Here we look at 9 crystals of space group P4/mmm that contain oxygen. For each one, the minimum direct gap and mean nearest-neighbour distance were computed with PBE, using CP2K, and the results are collected in the table.

| crystal | minimum direct gap (eV) | mean nearest-neighbour distance (Å) |
|---|---|---|
| Ba2SrHf3O9 | 3.977 | 2.2500 |
| SrHfAl2O6 | 2.793 | 1.9913 |
| ZrAl2PbO6 | 2.640 | 2.0077 |
| MgZnO2 | 2.517 | 2.1566 |
| Ce3ZrO8 | 1.899 | 2.3193 |
| SrZrSnPbO6 | 1.807 | 2.2474 |
| Sr2ScTaO6 | 1.555 | 2.1428 |
| Sr2NbGaO6 | 1.429 | 2.1269 |
| BaSr2Sn3O9 | 0.902 | 2.2479 |

The mean nearest-neighbour distance and the minimum direct gap do not follow each other in any clear way across these crystals. Scanning the mean nearest-neighbour distance column, you will find the largest value for Ce3ZrO8, at 2.3193 Å, and the smallest for SrHfAl2O6, at 1.9913 Å. These calculations do not settle whether all of the crystals can be made. Some of them have so far only been studied on paper.